Table of computed volume per atom and Fermi velocity for crystals with the fcc structure

Listed below are 12 crystals with the fcc structure together with their volume per atom and Fermi velocity. These quantities were computed with MS2, and the calculations were run in VASP 6.6.1.

| crystal | volume per atom (Å³) | mean Fermi velocity (×10⁵ m/s) |
|---|---|---|
| Cu | 11.126 | 11.08 |
| Ru | 13.266 | 7.10 |
| Ir | 13.955 | 8.11 |
| Tc | 14.167 | 7.11 |
| Re | 14.518 | 7.56 |
| Pd | 14.613 | 3.08 |
| Pt | 14.886 | 4.41 |
| Al | 16.151 | 15.07 |
| Au | 16.880 | 13.52 |
| Zr | 22.934 | 4.89 |
| Pb | 29.840 | 14.49 |
| La | 35.287 | 4.38 |

The Fermi velocity does not follow the volume per atom in any recognizable way across the crystals listed. Among the crystals in the table, La has the largest volume per atom, at 35.287 Å³, and Cu has the smallest volume per atom, at 11.126 Å³.